**Crystals of three elements, minimum direct gaps**

For 13 crystals of three elements, we calculated the minimum direct gaps with LDA, using Quantum ESPRESSO. The results are collected in the following table. The structures used here come from an earlier relaxation with PBEsol. Keep in mind that the mean atomic mass comes from the chemical formula, not from the calculations.

| crystal | structure | mean atomic mass (u) | minimum direct gap (eV) |
|---|---|---|---|
| ZrHf3O8 | Amm2 | 62.89 | 4.461 |
| LaScO3 | Pnma | 46.37 | 3.923 |
| LaGaO3 | R-3c | 51.33 | 3.792 |
| Sr3Hf2O7 | I4/mmm | 60.99 | 3.752 |
| Cs2HgCl4 | P2_1 | 86.89 | 2.744 |
| AlInO3 | R3c | 37.96 | 2.383 |
| TaNbO5 | I4mm | 50.55 | 1.248 |
| Zn5Te4Se | I-4 | 91.63 | 1.062 |
| AlB3P4 | P-43m | 22.91 | 0.868 |
| Hf5GeN8 | R-3m | 76.94 | 0.767 |
| Mg2PBr | P-6m2 | 39.87 | 0.625 |
| Cs4P3Cl3 | Cm | 73.09 | 0.624 |
| Sr2PdO3 | Immm | 54.94 | 0.546 |

There is no clear connection between the mean atomic mass and the minimum direct gap of these crystals.